Results for crystals that contain zinc: density and minimum direct gap

For 8 crystals that contain zinc, density and minimum direct gap were calculated with PBE in GPAW 26.7.0. The table sums up what came out.

| crystal | structure | density (g/cm³) | minimum direct gap (eV) |
|---|---|---|---|
| HfZnF6 | Fm-3m | 4.4 | 6.6 |
| CdZnS2 | R3m | 4.4 | 1.3 |
| ZnCd3S4 | Cm | 4.5 | 1.2 |
| Zn2CdSeS2 | Imm2 | 4.6 | 1.1 |
| CaZn2P2 | P-3m1 | 4.0 | 1.0 |
| ZnPbS2 | R-3m | 6.5 | 0.9 |
| ZnAs | Pbca | 5.8 | 0.6 |
| ZnCdHgTe3 | Cm | 6.2 | 0.2 |

Sorting by minimum direct gap mostly sorts by density in reverse: crystals with a larger minimum direct gap generally show a lower density. ZnCd3S4 goes against this: its minimum direct gap is larger than that of CaZn2P2 (1.2 eV against 1.0 eV), yet its density is higher (4.5 g/cm³ against 4.0 g/cm³). Of all the crystals listed, ZnPbS2 has the highest density (6.5 g/cm³) and CaZn2P2 the lowest (4.0 g/cm³).